Results: volume per atom and Young's modulus of crystals that contain phosphorus

For 10 crystals that contain phosphorus, the volume per atom and Young's modulus were computed with PBE using VASP, and the results are collected in the following table.

| crystal | volume per atom (Å³) | Young's modulus (GPa) |
|---|---|---|
| K2LiP (Cmcm) | 29.06 | 24 |
| Ca6SbPCl6 (P4/mmm) | 28.62 | 58 |
| Ba2Li2AsP (Pmm2) | 26.61 | 58 |
| AlGa3SbAs2P (Cm) | 24.45 | 95 |
| Al2In2AsP3 (Pmm2) | 24.12 | 92 |
| Cd4P6ICl (C2) | 24.06 | 60 |
| NaScPBr (R3m) | 23.84 | 49 |
| Al3SbPN (P3m1) | 19.44 | 64 |
| BeCdSi2P4 (I-4) | 19.16 | 129 |
| Li2MnCoP2 (P-4m2) | 13.45 | 121 |

The lowest Young's modulus was calculated for K2LiP, 24 GPa, whereas BeCdSi2P4 reaches the highest Young's modulus in the set, 129 GPa. When the crystals are compared in pairs, the one with the larger volume per atom usually has the lower Young's modulus.

This does not hold for AlGa3SbAs2P compared with NaScPBr. With a larger volume per atom, 24.45 Å³ versus 23.84 Å³, AlGa3SbAs2P nonetheless has a higher Young's modulus, 95 GPa versus 49 GPa. The volume per atom hardly distinguishes Al3SbPN from BeCdSi2P4, at 19.44 Å³ and 19.16 Å³, whereas their Young's moduli differ markedly, 64 GPa against 129 GPa.